Listed below are 11 crystals of space group Pm-3n with their lattice parameter a, Poisson's ratio and elastic constant C12. These are calculated values, obtained with PBEsol in the unnamed code.

| crystal | a (Å) | Poisson's ratio | C12 (GPa) |
|---|---|---|---|
| Mo3Si | 4.8596 | 0.278 | 151.52 |
| Nb3Ni | 5.0315 | 0.312 | 109.54 |
| Nb3Bi | 5.3093 | 0.316 | 107.46 |
| AlW3 | 4.9535 | 0.262 | 134.00 |
| Mo3Ge | 4.9082 | 0.285 | 152.05 |
| Ta3Ir | 5.1141 | 0.285 | 131.08 |
| V3Cu | 4.6493 | 0.319 | 122.20 |
| Fe3As | 4.5345 | 0.304 | 93.55 |
| GaRe3 | 4.8724 | 0.354 | 199.00 |
| Mn3As | 4.4800 | 0.387 | 185.49 |
| Fe3Si | 4.4416 | 0.280 | 100.35 |

The Poisson's ratio ranges from 0.262 for AlW3 to 0.387 for Mn3As. In this table, the elastic constant C12 and the Poisson's ratio do not appear to be related in any clear way.